### Tabulated band gaps for crystals that contain oxygen

Calculated values of the band gaps are given below for 9 crystals that contain oxygen. They were obtained with PBE+D3, using ABINIT. Relaxation of the crystal structures had been carried out with PBEsol before the present calculations were made. The column of mean atomic masses is derived from the formulae and does not depend on the calculations.

```
crystal,structure,band gap (eV),mean atomic mass (u)
GeO2,P3_221,3.4,34.88
SnO2,P3_221,1.8,50.24
LiH2IO,Cmcm,3.8,30.37
CO2,Ima2,7.1,14.67
SiO2,Ima2,5.7,20.03
SiGe2SnO8,Immm,2.0,35.00
SiO2,P3_221,5.8,20.03
LiH2BrO,Cmcm,4.6,20.97
SiGeN2O,P2_1,3.8,28.95
```

The band gap tends to be smaller where the mean atomic mass is higher. Of the crystals listed, 3 contain germanium. Their mean band gap is 3.1 eV, against 4.8 eV for the others. Of all entries, the band gap of CO2 is the largest, with 7.1 eV. The band gap of SnO2 is the smallest, with 1.8 eV. In the series SiO2 (P3_221) 5.8 eV, GeO2 3.4 eV, SnO2 1.8 eV, in which a single element is replaced by the next one down its group, the band gap falls at each step.